Calculations with PBE in VASP 6.6.1 provided the volume per atom and density of the 13 crystals that contain tantalum collected in the following table. The mean atomic mass requires no calculation of the crystal, since it is fixed by the chemical formula.

```
crystal    structure  volume per atom (Å³)  mean atomic mass (u)  density (g/cm³)
TaMo2B3        P-3m1                 11.42                    68              9.8
NaTa3O3         I4mm                 12.24                    88             11.9
Ta2SiO3         P3m1                 13.24                    73              9.2
Ta2SiN2        P-3m1                 13.57                    84             10.2
Ta4H           P-3m1                 15.38                   145             15.7
Hf2TaO3         R-3m                 15.49                    98             10.5
TaC2          P4/mmm                 16.46                    68              6.9
Ta5Si         P4/mmm                 17.44                   155             14.8
HfTiTaMo          P1                 17.99                   126             11.6
Y2TaN3        P4/mmm                 21.41                    67              5.2
TaI             R-3m                 23.58                   154             10.8
TiTa2Si3      P4/mmm                 23.85                    82              5.7
Sr3Ta     Cu3Au type                 36.91                   111              5.0
```

The table shows a tendency for the density to increase along with the mean atomic mass, such that crystals with a higher mean atomic mass mostly have a higher density. One deviation concerns Sr3Ta and TaMo2B3. The mean atomic mass is higher for Sr3Ta, at 111 u against 68 u, but the density of Sr3Ta, 5.0 g/cm³, is lower than that of TaMo2B3, 9.8 g/cm³. Sr3Ta has heavier atoms than TaMo2B3 and is nevertheless less dense. The explanation lies in the volume per atom, which is 36.91 Å³ for Sr3Ta and 11.42 Å³ for TaMo2B3, since density is the ratio of mean atomic mass to volume per atom.